Calculated formation energy, maximum zone-centre phonon frequency without LO shift and minimum optical phonon frequency for crystals of four elements

The following table gives calculated values of formation energy, maximum zone-centre phonon frequency without LO shift and minimum optical phonon frequency for 8 crystals of four elements. All calculations used MACE-MPA-0 and were run in MACE 0.3.16.

| crystal | formation energy (eV/atom) | max. phonon at Γ, no LO shift (cm⁻¹) | min. optical phonon at Γ (cm⁻¹) |
|---|---|---|---|
| YAlSi2O7 (C2/m) | -3.1965 | 985 | 53 |
| KSc2TaO6 (P4mm) | -3.0114 | 759 | -120 |
| SrIrPb2O6 (Fm-3m) | -1.3529 | 754 | -194 |
| TaNb2CN2 (C2/m) | -0.8448 | 643 | -101 |
| Li4ZnAg2Si (R3m) | -0.2436 | 376 | 66 |
| Fe2CuPtB4 (Pm) | -0.0694 | 680 | 95 |
| FeNiPdIr (Pmmm) | 0.0103 | 217 | 117 |
| ScZnTlC2 (P-4m2) | 0.6639 | 430 | -59 |

The formation energy ranges from -3.1965 eV/atom for YAlSi2O7 to 0.6639 eV/atom for ScZnTlC2. In general, the higher the formation energy, the lower the maximum zone-centre phonon frequency without LO shift, although the trend is not strict. The trend does not hold for every pair. Fe2CuPtB4 has the higher formation energy (-0.0694 eV/atom against -0.8448 eV/atom), yet its maximum zone-centre phonon frequency without LO shift is higher than that of TaNb2CN2 (680 cm⁻¹ against 643 cm⁻¹). Negative entries in the phonon table are to be read as imaginary frequencies. An imaginary frequency indicates that the structure, as given, is not stable.